### Densities across crystals that contain oxygen

The table collects r2SCAN+D3(BJ) results from VASP 6.6.1 for the densities of 11 crystals that contain oxygen. Unlike the other columns, the mean atomic mass comes directly from the formula rather than from the calculations.

| crystal | density (g/cm³) | mean atomic mass (u) |
|---|---|---|
| Li2C2SN2O (Pm) | 1.633 | 14.2 |
| CrO3 (Ama2) | 2.981 | 25.0 |
| ZrMo2O8 (C2/m) | 4.277 | 37.4 |
| K3NaTe2O6 (P-3) | 3.837 | 41.0 |
| Sn2H2O3 (R-3) | 5.260 | 41.1 |
| MoO2 (Fd-3m) | 6.255 | 42.6 |
| CuSnO3 (Pmma) | 6.619 | 46.1 |
| Ag2O3 (Pn-3m) | 6.988 | 52.7 |
| Zn2SeO (P-4m2) | 5.781 | 56.4 |
| HgO (P3_121) | 11.086 | 108.3 |
| HgO (Pnma) | 11.086 | 108.3 |

The mean atomic mass and the density follow a common tendency, with a higher mean atomic mass generally going with a higher density. Zn2SeO departs from this trend: its mean atomic mass is higher than that of CuSnO3 (56.4 u against 46.1 u), yet its density is lower (5.781 g/cm³ against 6.619 g/cm³). CuSnO3 has the lighter atoms, yet Zn2SeO has the lower density. This follows from the volumes per atom, 16.2 Å³ for Zn2SeO and 11.6 Å³ for CuSnO3: dividing mass by volume per atom gives the lower density for Zn2SeO.